Point defects in crystals that contain bismuth: outward shift of the neighbours, maximum shift of a host atom and defect formation energy

This table holds calculated outward shift of the neighbours, maximum shift of a host atom and defect formation energy for 10 point defects in crystals that contain bismuth. The method was PET-OMat-S+D3(BJ), and the program was UPET.

```
crystal      crystal structure                                             defect  mean outward shift of neighbours (Å)  max. shift of a host atom (Å)  defect formation energy (eV)
Bi2Sb2Te3S3                R3m         Bi vacancy (next to 6 S), cell of 29 atoms                                  0.21                           0.75                         2.328
Bi2SbTe3                  P3m1  Te-on-Sb antisite (3-fold site), cell of 36 atoms                                  0.12                           0.13                        -0.223
BiSbS3                  P2_1/m                 S-on-Sb antisite, cell of 30 atoms                                  0.05                           0.47                         1.337
Bi4Se3                    R-3m        Bi vacancy (next to 6 Se), cell of 27 atoms                                  0.03                           0.26                         0.376
Bi3SbTe6                   R3m         Bi vacancy (site 3 of 3), cell of 29 atoms                                 -0.01                           0.18                         1.996
YPtBi             half-Heusler                 Pt-on-Y antisite, cell of 24 atoms                                 -0.04                           0.04                         4.418
Bi4Te2Se                  R-3m                Bi-on-Te antisite, cell of 28 atoms                                 -0.06                           0.13                         0.438
Na3Bi                 P6_3/mmc                       Na vacancy, cell of 23 atoms                                 -0.09                           0.42                         0.451
Bi5SbTe6                  P3m1         Te vacancy (site 2 of 6), cell of 35 atoms                                 -0.15                           0.21                         1.452
MnBi2Te2Se2               R-3m                Mn-on-Te antisite, cell of 28 atoms                                 -0.39                           0.40                         2.249
```

Top of the range in maximum shift of a host atom: the Bi vacancy in Bi2Sb2Te3S3, 0.75 Å. Bottom: the Pt-on-Y antisite in YPtBi, 0.04 Å. The outward shift of the neighbours gives no useful guide to the maximum shift of a host atom for these crystals.

Neutral defects only. The reference for exchanged atoms is the pure elements.